**Longitudinal speed of sound, estimated Vickers hardness and formation energy of crystals of space group Cm from calculation**

For 11 crystals of space group Cm, the longitudinal speed of sound, estimated Vickers hardness and formation energy given below were calculated with MACE-MPA-0 using MACE.

| crystal | longitudinal speed of sound (km/s) | estimated Vickers hardness (GPa) | formation energy (eV/atom) |
|---|---|---|---|
| AlGa2In2Sb5 | 3.798 | 3.31 | -0.14 |
| In3SbAsP | 3.856 | 3.02 | -0.19 |
| Ga2In4Sb2AsP3 | 4.171 | 3.69 | -0.20 |
| GeSn3C2 | 4.552 | 4.42 | 0.61 |
| Al3In2As4N | 4.963 | 4.40 | -0.34 |
| Al4GaAs5 | 5.710 | 5.27 | -0.46 |
| B6Sb5As | 5.731 | 8.25 | 0.33 |
| Al6Ga2As7P | 5.790 | 5.42 | -0.47 |
| Al4GaAsP4 | 7.109 | 6.48 | -0.57 |
| Al2Ga3InN6 | 7.399 | 14.70 | -0.72 |
| B6PN5 | 12.822 | 27.97 | -0.72 |

Crystals with a higher formation energy mostly have a lower longitudinal speed of sound. B6Sb5As and Ga2In4Sb2AsP3 go against this tendency: B6Sb5As has the higher formation energy (0.33 eV/atom against -0.20 eV/atom), yet its longitudinal speed of sound, 5.731 km/s, is higher than that of Ga2In4Sb2AsP3, 4.171 km/s.

GeSn3C2 and AlGa2In2Sb5 form a further exception: GeSn3C2 has the higher formation energy (0.61 eV/atom against -0.14 eV/atom), yet its longitudinal speed of sound of 4.552 km/s is higher than the 3.798 km/s of AlGa2In2Sb5. A mean formation energy of -0.59 eV/atom holds for the 3 crystals that contain nitrogen, against -0.14 eV/atom for the rest. Whether every crystal listed here can actually be made is not settled by these calculations, and some are purely hypothetical.